The following table holds the Young's modulus and volume per atom of 12 crystals that contain iron. The values come from calculations in UPET 0.3.1 with PET-OMat-S.

| crystal | structure | Young's modulus (GPa) | volume per atom (Å³) |
|---|---|---|---|
| FeNi2B3 | C2/m | 316.02 | 7.96 |
| ScAl2FeO6 | P-3m1 | 261.10 | 10.34 |
| Fe7Co | Cmmm | 204.70 | 11.43 |
| Fe4CoNi | Pm | 193.99 | 11.44 |
| FeCo6Pt | Fm-3m | 225.22 | 11.71 |
| Al3FeNi3Ag | P4mm | 163.96 | 12.48 |
| HfFe4W | P6_3mc | 173.37 | 12.99 |
| FeNiPtMo | P4mm | 261.60 | 13.52 |
| FeCoPd2 | Cmmm | 189.78 | 13.56 |
| Ti6FeTeS | P-6 | 142.08 | 15.96 |
| Ce4MnFe3Si4 | P-4m2 | 75.36 | 18.21 |
| LaFePdGe2 | F222 | 101.14 | 19.06 |

Crystals with a larger volume per atom tend to have a lower Young's modulus. The tendency does not hold for FeNiPtMo compared with Fe4CoNi. Although the volume per atom of FeNiPtMo is larger, at 13.52 Å³ against 11.44 Å³, its Young's modulus of 261.60 GPa is higher than the 193.99 GPa of Fe4CoNi. LaFePdGe2 shows the largest volume per atom in the table, 19.06 Å³. The smallest volume per atom, 7.96 Å³, belongs to FeNi2B3.